# Formation energy and volume per atom of crystals of space group P6_3/mmc

Using VASP 6.6.1 with PBE+D3(BJ), we calculated the formation energy and volume per atom for 9 crystals of space group P6_3/mmc. The table shows what came out.

```
crystal,formation energy (eV/atom),volume per atom (Å³)
NiO2,-0.684,10.9
BiF3,-2.446,13.0
WS2,-0.947,17.4
W3MoSe8,-0.586,19.8
PdS2,0.005,20.2
VSbSe4,-0.277,22.1
Mg2SbS2,-0.598,23.0
Mg2PTe2,-0.274,23.1
BiSe2,-0.059,26.9
```

The formation energy and the volume per atom mostly rise together here. Not every pair fits. PdS2 has a formation energy of 0.005 eV/atom and Mg2SbS2 one of −0.598 eV/atom, so the formation energy of PdS2 is higher, but the volume per atom of PdS2 is smaller: 20.2 Å³, compared with 23.0 Å³ for Mg2SbS2. If we split the table, the 3 crystals that contain selenium come to a mean volume per atom of 22.9 Å³, compared with 17.9 Å³ for the others.